## Calculated maximum atomic spin moment and formation energy of crystals that contain cobalt

For this exercise, the maximum atomic spin moment and formation energy of 7 crystals that contain cobalt were calculated with PBE, using GPAW, and collected in the table below. We obtained the mean atomic mass from the formula of each crystal, not from the calculations.

| crystal | structure | max. spin moment of an atom (μB) | mean atomic mass (u) | formation energy (eV/atom) |
|---|---|---|---|---|
| InCoNi | P6_3/mmc | 0.8 | 77 | 0.1979 |
| CoRu2Mo | P-6m2 | 1.4 | 89 | 0.1244 |
| Co2Rh | Immm | 1.8 | 74 | 0.0667 |
| MnCoPdPt | Pmmm | 3.5 | 104 | −0.1276 |
| CoCu2SnS4 | I-42m | 2.0 | 54 | −0.3247 |
| Cr2CoO4 | spinel | 2.8 | 32 | −1.5863 |
| Mg4CoO5 | Immm | 2.5 | 24 | −2.2492 |

Crystals with a higher formation energy mostly had a smaller maximum atomic spin moment, though the tendency was not strict. One exception was MnCoPdPt. Its formation energy of −0.1276 eV/atom was higher than the −2.2492 eV/atom of Mg4CoO5, but its maximum atomic spin moment of 3.5 μB was larger than the 2.5 μB of Mg4CoO5. The largest maximum atomic spin moment in the table belonged to MnCoPdPt, at 3.5 μB, while InCoNi had the smallest maximum atomic spin moment, at 0.8 μB.